Overview of crystals of space group R-3m that contain carbon with calculated density of states near the Fermi level and basal-plane Drude plasma energy

Below are 13 crystals of space group R-3m that contain carbon, each with its density of states near the Fermi level and basal-plane Drude plasma energy as calculated with r2SCAN in the unnamed code.

```
crystal,DOS within 0.2 eV of the Fermi level (states/eV per atom),basal-plane Drude plasma energy (eV)
Ti3C2,0.52,3.472
V2AlC,0.86,3.985
V2GaC,0.61,4.035
Ta2C,0.58,4.330
Ti2GaC,0.31,4.592
Nb2AlC,0.56,4.749
VAlC2,0.22,4.833
Ti2AsC,0.59,4.956
Nb2GaC,0.43,4.965
Hf2InC,0.22,5.002
Hf2AlC,0.26,5.009
ZrTaC2,0.27,6.080
TiTaC2,0.28,6.275
```

Of all entries, TiTaC2 reaches the highest basal-plane Drude plasma energy (6.275 eV), while Ti3C2 shows the lowest (3.472 eV). Crystals with a higher basal-plane Drude plasma energy mostly have a lower density of states near the Fermi level. The tendency does not hold between TiTaC2 and VAlC2: the basal-plane Drude plasma energy is 6.275 eV for TiTaC2 and 4.833 eV for VAlC2, but the density of states near the Fermi level is 0.28 states/eV per atom for TiTaC2 and 0.22 states/eV per atom for VAlC2, so TiTaC2 has the higher density of states near the Fermi level. Another exception involves Ti2AsC and Ti3C2. The basal-plane Drude plasma energy of Ti2AsC is higher than that of Ti3C2, at 4.956 eV versus 3.472 eV, but its density of states near the Fermi level of 0.59 states/eV per atom is higher than the 0.52 states/eV per atom of Ti3C2. Among the 3 crystals that contain tantalum, the mean basal-plane Drude plasma energy is 5.562 eV, against 4.560 eV for all other entries.